This table collects calculated outward shift of the neighbours and gap between filled and empty levels for 11 hydrogen vacancies. The calculations were carried out in VASP with r2SCAN.

| crystal | crystal structure | defect | mean outward shift of neighbours (Å) | gap between filled and empty levels (eV) |
|---|---|---|---|---|
| NaHO | P2_1/m | H vacancy, cell of 23 atoms | -0.118 | 1.4 |
| NaHS | P2_1/m | H vacancy, cell of 35 atoms | -0.038 | 0.7 |
| Li2PtH4 | I4/mmm | H vacancy, cell of 27 atoms | -0.010 | 0.6 |
| Sr2H3I | P-3m1 | H vacancy (12-fold site), cell of 23 atoms | -0.007 | 0.1 |
| SrHBr | P4/nmm | H vacancy, cell of 23 atoms | 0.033 | 1.3 |
| CsCaH3 | cubic perovskite | H vacancy, cell of 39 atoms | 0.033 | 0.8 |
| LiH2N | I-4 | H vacancy (site 2 of 2), cell of 31 atoms | 0.037 | 1.6 |
| NaH | rock salt | H vacancy, cell of 53 atoms | 0.055 | 1.3 |
| KCuH3 | I4/mcm | H vacancy (1-fold site), cell of 29 atoms | 0.352 | 0.0 |
| AgHF2 | R-3m | H vacancy, cell of 31 atoms | 0.478 | 0.0 |
| CsKHCl | P4mm | H vacancy, cell of 31 atoms | 0.671 | 0.8 |

For these crystals, the gap between filled and empty levels and the outward shift of the neighbours seem to vary independently of each other.